# Minimum direct gap and volume per atom for a set of crystals that contain magnesium

Here we list minimum direct gap and volume per atom for 14 crystals that contain magnesium. The calculations used BLYP and were run in SIESTA 5.4.2. Note on mean atomic mass: it is derived from the formula alone.

| crystal | structure | minimum direct gap (eV) | mean atomic mass (u) | volume per atom (Å³) |
|---|---|---|---|---|
| MgCdS2 | P3m1 | 1.83 | 50.2 | 26.0 |
| MgZnIn4O8 | F-43m | 1.27 | 48.4 | 13.9 |
| Mg2SeS | P3m1 | 2.79 | 39.9 | 26.2 |
| MgZn5O6 | Cm | 1.29 | 37.3 | 12.8 |
| Mg2CdO3 | Immm | 2.21 | 34.8 | 11.5 |
| MgZn2O3 | P6_3mc | 1.54 | 33.8 | 12.7 |
| Mg2ZnO3 | P-3m1 | 2.96 | 27.0 | 10.1 |
| MgTiN2 | P3m1 | 1.67 | 25.0 | 11.5 |
| MgTi2O5 | Cmc2_1 | 2.78 | 25.0 | 12.1 |
| MgTi2O5 | Pmmn | 3.06 | 25.0 | 13.0 |
| MgTi2O5 | Cmcm | 2.81 | 25.0 | 12.1 |
| MgF2 | fluorite | 6.67 | 20.8 | 10.7 |
| Ca3LiMgB3N6 | R-3m | 2.61 | 19.1 | 12.7 |
| Mg2FeH6 | Fm-3m | 1.97 | 12.3 | 7.5 |

As a rule of thumb, a higher mean atomic mass comes with a larger volume per atom in this table. Some crystals do not follow it. The trend does not hold for Mg2ZnO3 and Ca3LiMgB3N6. Mean atomic mass: 27.0 u for Mg2ZnO3, 19.1 u for Ca3LiMgB3N6. Volume per atom: 10.1 Å³ for Mg2ZnO3, 12.7 Å³ for Ca3LiMgB3N6. So Mg2ZnO3 has the higher mean atomic mass, but its volume per atom is smaller. Mg2CdO3 and MgTi2O5 (Pmmn) are another exception. Mg2CdO3 has the higher mean atomic mass (34.8 u against 25.0 u), but its volume per atom is smaller: 11.5 Å³ against 13.0 Å³. Among these crystals, the volume per atom of Mg2SeS is largest, at 26.2 Å³. The volume per atom of Mg2FeH6 is smallest, at 7.5 Å³.

The volumes here come from BLYP. They are usually slightly larger than measured, and the densities slightly lower.